Computed density of states near the Fermi level, mean nearest-neighbour distance, work function and surface energy across films that contain nickel

For 7 films that contain nickel, the density of states near the Fermi level, mean nearest-neighbour distance, work function and surface energy shown below come from calculations with vdW-DF-cx, run in SIESTA.

```
crystal         crystal structure    film  DOS within 0.2 eV of the Fermi level (states/eV per atom)  mean nearest-neighbour distance (Å)  work function (eV)  surface energy (J/m²)
NiPt(110)                  P4/mmm  17.1 Å                                                       1.63                                 2.59                5.14                  2.813
Al4Ni3(001)                  C2/m   4.5 Å                                                       0.57                                 2.41                4.16                  1.891
Co3Ni(110)                 P4/mmm   6.9 Å                                                       1.26                                 2.39                4.41                  3.307
HfCoNiSi2(100)              I-4m2   7.5 Å                                                       0.79                                 2.32                4.32                  2.798
MnNi(110)               CsCl type   6.2 Å                                                       0.80                                 2.44                4.39                  2.513
NiSi2(111)               fluorite  15.6 Å                                                       0.33                                 2.34                4.58                  1.398
NiGe(010)                    Pnma   5.2 Å                                                       0.53                                 2.34                4.38                  1.835
```

Where the surface energy is higher, the density of states near the Fermi level is mostly higher too. Not every pair fits. With a surface energy of 3.307 J/m², Co3Ni(110) is ahead of NiPt(110) at 2.813 J/m², but its density of states near the Fermi level of 1.26 states/eV per atom is lower than the 1.63 states/eV per atom of NiPt(110). Although NiPt(110) and HfCoNiSi2(100) share nearly the same surface energy (2.813 J/m² and 2.798 J/m²), they differ clearly in density of states near the Fermi level, with 1.63 states/eV per atom and 0.79 states/eV per atom. Looking at surface energy alone, Co3Ni(110) leads with 3.307 J/m², and NiSi2(111) trails with 1.398 J/m².